Calculations with revPBE, carried out in SIESTA, provide the formation energy, effective hole mass, band gap and effective electron mass of the 8 crystals that contain oxygen listed in the table below. As is common for revPBE, the calculated band gaps are typically smaller than the measured values.

| crystal | structure | formation energy (eV/atom) | hole mass (mₑ) | band gap (eV) | electron mass (mₑ) |
|---|---|---|---|---|---|
| NaLiTaNbO6 | R3 | -2.54 | 3.08 | 3.13 | 1.279 |
| ZrGeO4 | Cmmm | -2.25 | 1.80 | 1.05 | 0.319 |
| SnSiO3 | cubic perovskite | -1.55 | 0.42 | 0.53 | 0.286 |
| Zr3SiO8 | Immm | -2.96 | 1.79 | 2.40 | 1.051 |
| LuGa3O6 | R3 | -2.04 | 2.51 | 2.34 | 0.247 |
| Si3SnO8 | R3m | -2.08 | 2.04 | 2.72 | 1.198 |
| TiRuO3 | R3c | -1.91 | 1.00 | 0.46 | 1.470 |
| Hf3SiO8 | Immm | -3.03 | 1.78 | 2.63 | 0.723 |

Among these crystals, the formation energy is highest for SnSiO3 (-1.55 eV/atom) and lowest for Hf3SiO8 (-3.03 eV/atom). Crystals with a higher formation energy tend to have a smaller band gap, although the relation is not strict.

Compared with Hf3SiO8, NaLiTaNbO6 has the higher formation energy (-2.54 eV/atom against -3.03 eV/atom) and nevertheless the larger band gap (3.13 eV against 2.63 eV), contrary to the tendency. Another case of this kind concerns Si3SnO8 and Zr3SiO8. Of the two, Si3SnO8 has the higher formation energy, -2.08 eV/atom as opposed to -2.96 eV/atom, whereas its band gap is larger: 2.72 eV against 2.40 eV for Zr3SiO8.